## Calculated minimum direct gap, ionisation energy and electron affinity for films that contain aluminium

The table below lists the minimum direct gap, ionisation energy and electron affinity of 6 films that contain aluminium, all calculated with PBE+D3(BJ) in Quantum ESPRESSO 7.5. The crystal structures themselves had been relaxed beforehand with a different method, r2SCAN.

\begin{tabular}{lrrrrr}
\hline
crystal & crystal structure & film & minimum direct gap (eV) & ionisation energy (eV) & electron affinity (eV) \\
\hline
AlN(110) & zinc blende & 9.3 Å & 2.9 & 5.6 & 2.95 \\
Al2PN(11-20) & P3m1 & 5.2 Å & 1.6 & 5.4 & 3.93 \\
AlAs(110) & – & 14 Å, As at the surface & 1.4 & 5.3 & 4.41 \\
Al7As5P2(110) & – & 14 Å, P at the surface & 1.4 & 5.3 & 4.50 \\
Al7Sb2As5(110) & – & 14 Å, Sb at the surface & 1.0 & 4.7 & 4.35 \\
AlIn2P2N(11-20) & P3m1 & 7.7 Å & 1.0 & 5.3 & 4.39 \\
\hline
\end{tabular}

- The ionisation energy ranges from 4.7 eV for Al7Sb2As5(110) up to 5.6 eV for AlN(110).
- There is a tendency for a higher ionisation energy to go with a larger minimum direct gap. It is a tendency, not a strict rule.
- Among the 3 crystals that contain nitrogen, the ionisation energy averages 5.4 eV, while the other crystals average 5.1 eV.